### Results for longitudinal speed of sound, transverse speed of sound and density of crystals of four elements

Below, 6 crystals of four elements are listed together with their longitudinal speed of sound, transverse speed of sound and density, which were obtained from PBE calculations in VASP.

```
crystal            longitudinal speed of sound (km/s)  transverse speed of sound (km/s)  density (g/cm³)
Mg3HgSeS3 (P3m1)                                  4.4                             2.144            3.745
Cs2Al2SO3 (R-3m)                                  5.3                             2.954            3.961
Li3AlGa2O6 (P31m)                                 6.3                             3.502            3.598
ZnAlInSe4 (I-4)                                   3.6                             2.057            4.688
ZnBeTeSe (P3m1)                                   4.4                             2.538            5.035
Ga2InAsP2 (Imm2)                                  5.1                             2.939            4.594
```

A tendency is seen for the longitudinal speed of sound to fall as the density rises: a higher density mostly goes with a lower longitudinal speed of sound. One exception is given by Ga2InAsP2, whose density (4.594 g/cm³) is higher than that of Mg3HgSeS3 (3.745 g/cm³) while its longitudinal speed of sound (5.1 km/s) is higher than that of Mg3HgSeS3 (4.4 km/s). The highest density in the table is found for ZnBeTeSe (5.035 g/cm³), the lowest for Li3AlGa2O6 (3.598 g/cm³).

It is not shown by calculations of this kind whether all of these crystals can be made, and some of them exist only on paper.